### Crystals that contain tungsten: density and mean nearest-neighbour distance

For 13 crystals that contain tungsten, the density and mean nearest-neighbour distance are given in the following table. The values were obtained from calculations with PBEsol in CP2K.

```
crystal,density (g/cm³),mean nearest-neighbour distance (Å)
ZrWSi4 (P2),7.27,2.5677
Zr2WSnS8 (C2/m),4.59,2.4694
WSe3 (ReO3 type),5.94,2.4493
TiWS4 (Imma),5.61,2.4057
TaWC2 (R-3m),15.33,2.1872
WMo3N4 (P-6m2),10.99,2.1523
WBiO4 (I4_1/a),8.91,1.9351
WAsO4 (I4_1/a),7.84,1.9099
W2MoO9 (Cmmm),5.64,1.8954
WO3 (ReO3 type),7.09,1.8935
HfWO5 (I4mm),5.58,1.8558
WMoO6 (Pmma),5.61,1.8124
WPO4 (I4_1/a),8.19,1.6943
```

From these values, no clear connection between mean nearest-neighbour distance and density can be drawn. For ZrWSi4, the mean nearest-neighbour distance is largest in the table, at 2.5677 Å. For WPO4, it is smallest, at 1.6943 Å. The mean nearest-neighbour distance of TaWC2 (2.1872 Å) is close to that of WMo3N4 (2.1523 Å). Their density, however, differs clearly, with 15.33 g/cm³ for TaWC2 against 10.99 g/cm³ for WMo3N4.